### Distance to the site's neighbours, density of states near the Fermi level and change in volume per atom for point defects in crystals that contain nickel

The table lists the distance to the site's neighbours, density of states near the Fermi level and change in volume per atom of 12 point defects in crystals that contain nickel. All values were calculated with PBEsol in VASP 6.6.1.

| crystal | crystal structure | defect | mean distance to neighbours (Å) | DOS within 0.4 eV of the Fermi level (states/eV per atom) | change in volume (%) |
|---|---|---|---|---|---|
| MgNiH2 | P4/mmm | Mn-doped, +1% biaxial strain in the (001) plane, cell of 32 atoms | 2.0802 | 0.2 | −1.91 |
| CoNi2Si6 | P-3m1 | Pt-doped, cell of 36 atoms | 2.4489 | 0.2 | 2.13 |
| NiPt3Si4 | Pm | 25% As | 2.6399 | 0.3 | 3.92 |
| NiPd2PtSi4 | P4mm | 25% Sb, −2.4% biaxial strain in the (001) plane | 2.8125 | 0.4 | 8.23 |
| Ni2B | I4/mcm | 12.5% S | 2.2302 | 0.5 | 3.67 |
| YNi4B | P6/mmm | 16.7% Sc | 2.8104 | 0.6 | −0.94 |
| AlNiCu | P3m1 | 25% Ge | 2.5878 | 0.6 | 0.35 |
| CaNi2 | cubic Laves | 25% Mn | 2.4991 | 0.7 | 5.95 |
| ZrZnNi4 | F-43m | Hf-doped, cell of 24 atoms | 2.7889 | 0.7 | −0.32 |
| NiS2 | Pa-3 | 6.25% Se | 2.3506 | 0.7 | 1.17 |
| FeNi | P4/mmm | 6.25% Cu | 2.4941 | 0.8 | 0.39 |
| Ni | hcp | 6.25% Pt | 2.5135 | 1.6 | 3.30 |

Sorting by density of states near the Fermi level does not sort the distance to the site's neighbours in any clear way. The 3 crystals that contain silicon have a mean density of states near the Fermi level of 0.3 states/eV per atom. The rest average 0.7 states/eV per atom.